Calculated values (MACE-MPA-0, MACE) of the elastic constant C44 and Young's modulus for 8 crystals that contain sodium follow. The formula alone determines the mean atomic mass given in the table.

```
crystal	mean atomic mass (u)	C44 (GPa)	Young's modulus (GPa)
NaSb (P4/mmm)	72.38	11.7	42.1
NaSbS2 (R-3m)	52.22	25.3	59.0
NaEuGa6 (P4/mmm)	74.16	26.2	55.4
NaNdTa2O6 (Fm-3m)	62.51	31.9	169.5
NaSr2BrO6 (Fm-3m)	37.41	42.8	128.5
NaPbO2 (P4/mmm)	65.55	44.9	120.7
Na2TaNbO6 (P4mm)	41.58	45.2	165.8
NaTaO2 (P6_3/mmc)	58.98	94.5	265.2
```

Crystals with a higher Young's modulus mostly have a higher elastic constant C44 as well. Compare NaNdTa2O6 with NaPbO2: Young's modulus 169.5 GPa against 120.7 GPa, elastic constant C44 31.9 GPa against 44.9 GPa. The Young's modulus of NaNdTa2O6 is higher, yet its elastic constant C44 is lower.